### Computed surface energy and density of states near the Fermi level across films with (11-20) faces that contain tin

Calculated surface energy and density of states near the Fermi level for 10 films with (11-20) faces that contain tin (PBEsol, Quantum ESPRESSO 7.5).

```
crystal            crystal structure   film  surface energy (J/m²)  DOS within 0.2 eV of the Fermi level (states/eV per atom)
Ti2Sn(11-20)                P6_3/mmc  4.7 Å                  1.468                                                        1.3
HfSn(11-20)                     R-3m  6.4 Å                  1.359                                                        1.2
Nb2CoCuSn2(11-20)               P3m1  6.5 Å                  1.740                                                        0.8
VSnH(11-20)                    P-6m2  8.1 Å                  1.380                                                        0.8
Mg2ZnNiSn2(11-20)                R3m  4.4 Å                  0.930                                                        0.6
SiSn(11-20)                NiAs type  5.7 Å                  0.707                                                        0.6
SnC(11-20)                      P3m1  5.3 Å                  1.002                                                        0.4
Li2CdGe2Sn(11-20)                R3m  6.7 Å                  0.614                                                        0.4
AlAu2Sn(11-20)                 P-6m2  4.1 Å                  0.723                                                        0.4
Si4Ge2SnC3(11-20)               P3m1  5.2 Å                  0.936                                                        0.3
```

Ti2Sn(11-20) has the highest density of states near the Fermi level, at 1.3 states/eV per atom. Si4Ge2SnC3(11-20) has the lowest, at 0.3 states/eV per atom. Most crystals with a higher density of states near the Fermi level have a higher surface energy too, but the trend is not strict. Compare SiSn(11-20) with Si4Ge2SnC3(11-20): SiSn(11-20) has the higher density of states near the Fermi level (0.6 states/eV per atom against 0.3 states/eV per atom) but the lower surface energy (0.707 J/m² against 0.936 J/m²).